Mean nearest-neighbour distance and Fermi velocity across crystals that contain niobium

This entry collects the mean nearest-neighbour distance and Fermi velocity of 12 crystals that contain niobium. All values come from r2SCAN calculations run in GPAW.

\begin{tabular}{lrrr}
\hline
crystal & structure & mean nearest-neighbour distance (Å) & mean Fermi velocity (×10⁵ m/s) \\
\hline
Nb3Sn & Cu3Au type & 2.9789 & 3.0 \\
Nb3Si & Cu3Au type & 2.8707 & 3.1 \\
NbW & Cmmm & 2.7919 & 7.1 \\
NbMo & Cmmm & 2.7695 & 7.8 \\
NbCoRu2 & P4/mmm & 2.6824 & 4.0 \\
NbP2 & I4/mmm & 2.6695 & 8.7 \\
NbGa2 & P6/mmm & 2.6433 & 4.6 \\
NbMoSi2 & R-3m & 2.5155 & 4.1 \\
Nb2GeC & R-3m & 2.3388 & 5.1 \\
ScNbCS & R3m & 2.3319 & 3.2 \\
NbWSiC & R3m & 2.2681 & 4.0 \\
TaNbCN & Pmm2 & 2.2403 & 3.8 \\
\hline
\end{tabular}

Of the crystals in the table, Nb3Sn has the largest mean nearest-neighbour distance, at 2.9789 Å, and TaNbCN has the smallest, at 2.2403 Å. The mean nearest-neighbour distance and the Fermi velocity show no clear relation in this table.